Debye temperature and elastic constant C11 of crystals that contain palladium

The table below covers 16 crystals that contain palladium. The Debye temperature and elastic constant C11 in it were calculated with PET-OMat-S, using UPET.

| crystal | structure | elastic Debye temperature (K) | C11 (GPa) |
|---|---|---|---|
| Zn2AuPdGe2 | R3m | 133 | 105 |
| InAuPd2 | P3m1 | 182 | 124 |
| PdS | P4_2/mmc | 234 | 127 |
| PdPtTe2 | P-3m1 | 160 | 131 |
| MnFePd2 | P4/mmm | 310 | 156 |
| Al4CuPd | P4/mmm | 408 | 177 |
| DyFePd4 | P-6m2 | 262 | 178 |
| CrPd4 | I4/m | 315 | 195 |
| NiPd2IrGe2 | P-4m2 | 260 | 197 |
| MnFe3Ni2Pd2 | P4mm | 400 | 225 |
| HfAlPd6 | P4/mmm | 326 | 227 |
| CoNi2Pd | I-4m2 | 416 | 235 |
| Co3Pd | Cu3Au type | 435 | 239 |
| FeNi3PdPt3 | P-4m2 | 326 | 256 |
| NiPd | WC type | 327 | 259 |
| Fe3PdIr3 | R3 | 344 | 329 |

For Debye temperature, the two ends are Co3Pd at 435 K and Zn2AuPdGe2 at 133 K. If you sort by Debye temperature, you'll see that the elastic constant C11 mostly goes up along with it, so a higher Debye temperature tends to come with a higher elastic constant C11. If you compare Al4CuPd with HfAlPd6, it goes against the trend. Al4CuPd has the higher Debye temperature (408 K against 326 K), and still its elastic constant C11 (177 GPa) is lower than that of HfAlPd6 (227 GPa).